Table of minimum optical phonon frequency, Poisson's ratio and Young's modulus for crystals of space group C222

UPET calculations with PET-MAD-S 1.6 supplied the minimum optical phonon frequency, Poisson's ratio and Young's modulus of the 9 crystals of space group C222 tabulated below.

```
crystal    min. optical phonon at Γ (cm⁻¹)  Poisson's ratio  Young's modulus (GPa)
Ti2NbGe6                             106.9             0.20                    210
Ti2NbVSi8                            198.9             0.16                    298
TiV2Si6                              168.1             0.15                    335
In3AsP2                               57.3             0.30                     72
Ti2VGe6                              107.0             0.21                    207
Ti2TaGe6                             100.8             0.20                    209
In6AsP5                               60.2             0.30                     75
In8CuAu                               27.8             0.41                     28
HfTa2Si6                             111.5             0.19                    297
```

Of the crystals listed, TiV2Si6 has the highest Young's modulus, 335 GPa, and In8CuAu the lowest, 28 GPa. In most cases, a crystal whose Poisson's ratio is higher has a lower Young's modulus.